**Table of volume per atom and minimum direct gap: crystals of two elements**

The table lists the volume per atom and minimum direct gap of 12 crystals of two elements, calculated with revPBE+D3 in SIESTA. The column of mean atomic mass is taken from the formula alone.

| crystal | structure | mean atomic mass (u) | volume per atom (Å³) | minimum direct gap (eV) |
|---|---|---|---|---|
| SiC | zinc blende | 20 | 10.50 | 4.577 |
| AlSb | zinc blende | 74 | 29.69 | 1.511 |
| BaS | rock salt | 85 | 33.13 | 2.598 |
| La2O3 | P-3m1 | 65 | 16.46 | 4.092 |
| ZnSe | wurtzite | 72 | 23.14 | 1.645 |
| CaCl2 | fluorite | 37 | 25.68 | 5.290 |
| Na2O | Pnma | 21 | 13.18 | 2.052 |
| ZnS | P6_3mc | 49 | 19.64 | 2.587 |
| Si3N4 | P6_3/m | 20 | 10.60 | 4.370 |
| Li2Te | antifluorite | 47 | 22.04 | 3.455 |
| BN | wurtzite | 12 | 5.93 | 8.405 |
| BiF3 | Fm-3m | 66 | 12.26 | 3.955 |

BN has the largest minimum direct gap in the table, 8.405 eV, and AlSb the smallest, 1.511 eV. Crystals with a larger minimum direct gap mostly have a lower mean atomic mass. Compare La2O3 and Na2O: the minimum direct gap is 4.092 eV against 2.052 eV, so larger for La2O3, but the mean atomic mass of La2O3, 65 u, is higher than the 21 u of Na2O. BaS and ZnS almost match in minimum direct gap (2.598 eV against 2.587 eV). Their mean atomic masses, 85 u and 49 u, do not.